I calculated density of states near the Fermi level, maximum atomic spin moment and degree of spin polarisation near the Fermi level for 7 crystals that contain silver with PBE, using GPAW 26.7.0. The results are collected in the table below.

| crystal | DOS within 0.2 eV of the Fermi level (states/eV per atom) | max. spin moment of an atom (μB) | degree of spin polarisation (%) |
|---|---|---|---|
| Co3Ag3Sn2 (R3m) | 0.85 | 1.738 | 51 |
| Fe2Co3Ag3 (Pmmm) | 0.81 | 2.906 | 64 |
| AlCo2Ag (Heusler) | 1.36 | 1.018 | 60 |
| GaFe2Ag4Si (R-3m) | 0.98 | 2.833 | 71 |
| Ti2Ag (P6_3/mmc) | 1.31 | 0.652 | 20 |
| Co3AgW2 (R-3m) | 1.57 | 1.359 | 29 |
| CoCu3Ag (Imm2) | 0.89 | 1.609 | 65 |

In most cases I see a larger maximum atomic spin moment go along with a higher degree of spin polarisation near the Fermi level. This does not hold for AlCo2Ag and Co3Ag3Sn2. Although AlCo2Ag has the higher degree of spin polarisation near the Fermi level (60 % against 51 %), its maximum atomic spin moment of 1.018 μB is smaller than that of Co3Ag3Sn2, 1.738 μB.